Listed below are the Debye temperature, elastic constant C13, density and minimum optical phonon frequency of 13 crystals of space group P-6m2. All values were calculated with SevenNet-l3i5 using SevenNet.

| crystal | elastic Debye temperature (K) | C13 (GPa) | density (g/cm³) | min. optical phonon at Γ (cm⁻¹) |
|---|---|---|---|---|
| Ti6VSiC4 | 598 | 104.86 | 4.7 | 59.8 |
| TiNbN2 | 648 | 163.52 | 6.7 | 156.6 |
| TiMo2C3 | 630 | 194.04 | 7.3 | 69.1 |
| MgCo4Ge | 389 | 67.22 | 7.6 | −96.0 |
| VMo2C3 | 703 | 184.12 | 7.7 | 82.3 |
| Li2Zn2AgAu | 166 | 34.86 | 7.7 | −35.9 |
| ZrMoN2 | 519 | 279.23 | 7.9 | 152.4 |
| NbMoN2 | 481 | 242.58 | 8.5 | 113.8 |
| Mo2GeC | 391 | 141.62 | 8.6 | 112.4 |
| AlCo6Mo | 406 | 131.95 | 8.6 | 65.2 |
| Ni5CuRu | 379 | 115.92 | 9.5 | 25.1 |
| ZrHfN2 | 523 | 162.76 | 10.3 | 147.7 |
| Co6NiPt | 375 | 94.93 | 11.0 | 45.0 |

The highest elastic constant C13 in the table is found for ZrMoN2 (279.23 GPa), the lowest for Li2Zn2AgAu (34.86 GPa). The minimum optical phonon frequency mostly increases along with the elastic constant C13. An exception is TiMo2C3: its elastic constant C13 is higher than that of ZrHfN2 (194.04 GPa against 162.76 GPa), yet its minimum optical phonon frequency is lower (69.1 cm⁻¹ against 147.7 cm⁻¹). For the 4 crystals that contain nitrogen, the elastic constant C13 averages 212.02 GPa. The remaining crystals average 118.84 GPa. A negative value in the table denotes an imaginary phonon frequency. Such a frequency indicates that the structure is not stable in this form.